Crystals of three elements: calculated elastic constant C11 and Debye temperature

For 15 crystals of three elements, the elastic constant C11 and Debye temperature were calculated with MACE-MPA-0 in MACE 0.3.16 and are given in the table. The mean atomic mass follows from the chemical formula alone.

| crystal | C11 (GPa) | mean atomic mass (u) | elastic Debye temperature (K) |
|---|---|---|---|
| SnSO (P2_13) | 124 | 56 | 181 |
| TaVGe2 (R-3m) | 220 | 94 | 314 |
| Fe5CuRh4 (P4/m) | 266 | 75 | 319 |
| LiTbSi (half-Heusler) | 114 | 65 | 335 |
| Zr5SnN8 (R-3m) | 258 | 49 | 428 |
| Co3Pd2Si10 (C2/m) | 238 | 45 | 429 |
| Fe3NiN (Pm-3m) | 330 | 48 | 532 |
| Al2CuO4 (spinel) | 241 | 26 | 620 |
| MoTe2O9 (P-3m1) | 290 | 41 | 627 |
| Li2HfN2 (P-3m1) | 365 | 44 | 633 |
| WMoSi4 (I4_1/amd) | 583 | 65 | 670 |
| Ti3AlC2 (P6_3/mmc) | 344 | 32 | 697 |
| Zr2CN (P4/mmm) | 496 | 52 | 724 |
| Sc6InN7 (R-3m) | 398 | 34 | 765 |
| Sc3AlN4 (R-3m) | 426 | 27 | 887 |

A higher Debye temperature mostly goes with a higher elastic constant C11 in this table. The tendency does not hold for Co3Pd2Si10 and Fe5CuRh4. Although Co3Pd2Si10 has a higher Debye temperature, 429 K against 319 K, its elastic constant C11 of 238 GPa is lower than the 266 GPa of Fe5CuRh4.